### Table of maximum atomic spin moment and distance to the site's neighbours for point defects in crystals that contain magnesium

We calculate the maximum atomic spin moment and distance to the site's neighbours of 7 point defects in crystals that contain magnesium with PBEsol, using the unnamed code, and collect the results in the table below.

```
crystal     crystal structure                      defect  max. spin moment of an atom (μB)  mean distance to neighbours (Å)
MgVO3                    Cmcm  Fe-doped, cell of 40 atoms                              3.54                           1.7267
MgZnSi2O6                  R3                     12.5% V                              0.76                           1.9112
Mg2ZnCd3O6                 Cm  Ni-doped, cell of 24 atoms                              1.44                           1.9371
MgSnO3                    R-3                      25% Al                              0.15                           1.9467
MgZnO2                   P3m1                     2.78% N                              0.44                           1.9771
Mg2ZrO4                 I-42d                     3.12% N                              0.59                           2.0604
Mg3BN3                 P4/mmm   C-doped, cell of 56 atoms                              0.40                           2.1828
```

C-doped Mg3BN3 has the largest distance to the site's neighbours in the table, 2.1828 Å, and Fe-doped MgVO3 has the smallest, 1.7267 Å. Sort the table by distance to the site's neighbours, and the maximum atomic spin moment mostly decreases along it. Mg2ZrO4 with 3.12% N and MgSnO3 with 25% Al go against the tendency. The distance to the site's neighbours of Mg2ZrO4 with 3.12% N is larger (2.0604 Å, compared with 1.9467 Å), and still its maximum atomic spin moment is larger: 0.59 μB compared with 0.15 μB.